**Table of Poisson's ratio, bulk modulus and volume per atom for crystals of three elements**

Below are Poisson's ratio, bulk modulus and volume per atom for 13 crystals of three elements. All numbers come from PET-OMat-S calculations run in UPET 0.3.1.

```
crystal           Poisson's ratio  bulk modulus (GPa)  volume per atom (Å³)
ZnSnH6 (Imma)              0.1918                23.6                14.868
In2GeTe (I-42d)            0.2712                34.4                34.193
CsLuS2 (R-3m)              0.2516                43.4                28.139
SrMnF6 (Fm-3m)             0.3315                49.9                19.335
Ga3SbP2 (I-4m2)            0.2464                61.5                23.717
Co3Ag3Sn2 (Pmm2)           0.3747                85.5                16.319
Ru4Ge3Pb (R3)              0.3350               151.1                15.867
Ta3Si2Ge4 (C2)             0.2357               160.0                15.863
Ni3IrSi4 (Cc)              0.3265               176.1                12.807
MnFe2Pt3 (P2/m)            0.3082               178.2                14.300
VMnO4 (Cmmm)               0.3019               203.2                10.038
Ti3VO8 (C2/m)              0.2877               207.3                10.614
CoW4P (P4/mcc)             0.3410               278.2                14.208
```

Between VMnO4 (10.038 Å³) and In2GeTe (34.193 Å³) lies the whole spread of volume per atom in this table. Broadly, where the bulk modulus is higher, the volume per atom is smaller.

Ga3SbP2 and ZnSnH6 go against this: Ga3SbP2 has the higher bulk modulus (61.5 GPa against 23.6 GPa), yet its volume per atom is larger, 23.717 Å³ against 14.868 Å³. Likewise for CoW4P against VMnO4: the bulk modulus of CoW4P is higher, 278.2 GPa against 203.2 GPa, yet its volume per atom is larger, 14.208 Å³ against 10.038 Å³.